Results for films that contain nickel, mean nearest-neighbour distance and surface energy

For 9 films that contain nickel I computed the mean nearest-neighbour distance and surface energy with SevenNet-0 in SevenNet 0.13.0, and the results are collected in the table below.

\begin{tabular}{lrrrr}
\hline
crystal & crystal structure & film & mean nearest-neighbour distance (Å) & surface energy (J/m²) \\
\hline
In2Ni3Bi2(001) & C2/m & 5.1 Å & 2.60 & 0.216 \\
NiGe(100) & Pnma & 5.4 Å & 2.36 & 1.211 \\
NiPd2IrGe2(010) & P2\_1/m & 7.5 Å & 2.42 & 1.273 \\
FeNi3(100) & Pmmn & 4.1 Å & 2.42 & 1.868 \\
BeFeNi2(110) & P4/mmm & 3.6 Å & 2.23 & 1.981 \\
Ni2B(101) & I4/mcm & 4.8 Å & 2.03 & 2.022 \\
NiIr(110) & P4/mmm & 15.1 Å & 2.57 & 2.348 \\
Fe2CoNi(010) & Cm & 5.0 Å & 2.39 & 2.409 \\
NiMo3(111) & Cu3Au type & 6.6 Å & 2.64 & 2.424 \\
\hline
\end{tabular}

The mean nearest-neighbour distance does not follow the surface energy in any clear way in this set.